**Point defects in crystals that contain indium and their change in volume per atom and maximum gap near the Fermi level**

The following table contains calculated values: the change in volume per atom and maximum gap near the Fermi level of 9 point defects in crystals that contain indium, obtained with r2SCAN in VASP 6.6.1.

| crystal | crystal structure | defect | change in volume (%) | max. gap near the Fermi level (eV) |
|---|---|---|---|---|
| Ga3In3As5P | Pmm2 | 10% S | 0.6 | 0.21 |
| GaIn3P4 | Amm2 | 25% Se | 6.9 | 0.38 |
| InTlTe2 | I4/mcm | 25% Pb | 0.8 | 0.45 |
| In4AsP3 | P-43m | Sn-doped, cell of 32 atoms | 1.5 | 0.48 |
| GaInN2 | P3m1 | Sn-doped, cell of 36 atoms | 0.5 | 0.62 |
| InTlSe2 | I4/mcm | Sn-doped, cell of 32 atoms | 0.3 | 0.67 |
| In2HgTe4 | I-4 | 10% Zr | 1.1 | 1.05 |
| Al5InSb6 | Pm | Ge-doped, cell of 24 atoms | −1.9 | 1.26 |
| Y3Al2InN6 | P31m | 5.56% O | 0.1 | 1.38 |

On the whole, the crystals with the larger maximum gap near the Fermi level are those with the smaller change in volume per atom. An exception is Sn-doped In4AsP3. Its maximum gap near the Fermi level of 0.48 eV exceeds the 0.21 eV of Ga3In3As5P with 10% S, but its change in volume per atom, 1.5 %, is larger than that of Ga3In3As5P with 10% S, 0.6 %. Another case that does not follow the tendency concerns In2HgTe4 with 10% Zr and Sn-doped GaInN2. In2HgTe4 with 10% Zr has the larger maximum gap near the Fermi level of the two (1.05 eV compared with 0.62 eV), whereas its change in volume per atom is larger, at 1.1 % compared with 0.5 % for Sn-doped GaInN2.